## Crystals that contain selenium and their elastic constant C33, Young's modulus, minimum optical phonon frequency and elastic constant C12

Below you will find 10 crystals that contain selenium. Their elastic constant C33, Young's modulus, minimum optical phonon frequency and elastic constant C12 were computed with MACE-MPA-0 in MACE.

\begin{tabular}{lrrrr}
\hline
crystal & C33 (GPa) & Young's modulus (GPa) & min. optical phonon at Γ (cm⁻¹) & C12 (GPa) \\
\hline
CaCu2SnSe4 (I-42m) & 49 & 26 & 41 & 46.60 \\
CuSe (P4\_2/mmc) & 144 & 27 & 110 & 24.41 \\
Cd4As2Se (P-6m2) & 75 & 30 & -35 & 40.06 \\
GeSnTeSe (R3m) & 26 & 35 & 59 & 20.17 \\
CdSnTeSe (R3m) & 53 & 38 & 56 & 32.15 \\
CoPb2TeSe2 (P3m1) & 52 & 42 & 30 & 26.72 \\
Au4TeSe5 (I4/m) & 135 & 66 & 26 & 65.14 \\
Ni4Te3Se (P-6m2) & 147 & 72 & 42 & 91.04 \\
Ge3SeS2 (P-3m1) & 92 & 83 & -73 & 38.36 \\
WSeO6 (P4/mmm) & 339 & 228 & -362 & 22.19 \\
\hline
\end{tabular}

The highest elastic constant C12 in the table belongs to Ni4Te3Se (91.04 GPa). The lowest elastic constant C12 belongs to GeSnTeSe (20.17 GPa). We do not see any clear link between elastic constant C33 and elastic constant C12 for these crystals.

Phonon frequencies below zero in this table are imaginary frequencies written with a minus sign. Any such frequency means the structure cannot be stable in this form.